**Calculated electron affinity, minimum direct gap, mean nearest-neighbour distance and surface energy of films with (11-20) faces**

Listed are 14 films with (11-20) faces with their electron affinity, minimum direct gap, mean nearest-neighbour distance and surface energy, each calculated with r2SCAN in VASP.

| crystal | crystal structure | film | electron affinity (eV) | minimum direct gap (eV) | mean nearest-neighbour distance (Å) | surface energy (J/m²) |
|---|---|---|---|---|---|---|
| MgSiO3(11-20) | R3c | 9.7 Å | 2.409 | 4.4 | 1.731 | 1.4 |
| Si2Ge2SnC(11-20) | P3m1 | 3.8 Å | 4.313 | 1.0 | 2.112 | 1.0 |
| CaCd2P2(11-20) | P-3m1 | 6.5 Å | 3.837 | 0.8 | 2.659 | 0.9 |
| AlIn2P2N(11-20) | P3m1 | 3.8 Å | 3.628 | 2.2 | 2.178 | 0.6 |
| AlInAsP(11-20) | P3m1 | 4.1 Å | 3.556 | 2.5 | 2.373 | 0.6 |
| AlGa4As5(11-20) | R3m | 4.0 Å | 3.589 | 2.2 | 2.389 | 0.6 |
| AlGaSbAs(11-20) | R3m | 4.2 Å | 3.628 | 1.9 | 2.453 | 0.5 |
| AlSb(11-20) | wurtzite | 4.4 Å | 3.777 | 1.8 | 2.618 | 0.5 |
| In5Sb3As2(11-20) | R3m | 4.5 Å | 3.652 | 1.7 | 2.695 | 0.4 |
| MgCdTe2(11-20) | R3m | 4.6 Å | 3.078 | 2.9 | 2.737 | 0.3 |
| Cd5Te4S(11-20) | R3m | 6.8 Å | 3.729 | 1.9 | 2.705 | 0.3 |
| CdHgSeS(11-20) | R3m | 8.6 Å | 4.518 | 1.4 | 2.535 | 0.3 |
| ZnCdTe2(11-20) | P3m1 | 6.6 Å | 3.396 | 2.4 | 2.653 | 0.2 |
| InAgSe2(11-20) | P3m1 | 8.6 Å | 4.636 | 1.1 | 2.562 | 0.2 |

In the table, the largest minimum direct gap belongs to MgSiO3(11-20) (4.4 eV) and the smallest minimum direct gap to CaCd2P2(11-20) (0.8 eV). A larger electron affinity mostly goes with a smaller minimum direct gap. A counterexample is CdHgSeS(11-20), whose electron affinity of 4.518 eV is larger than the 3.837 eV of CaCd2P2(11-20), while its minimum direct gap, 1.4 eV, is larger than the 0.8 eV found for CaCd2P2(11-20).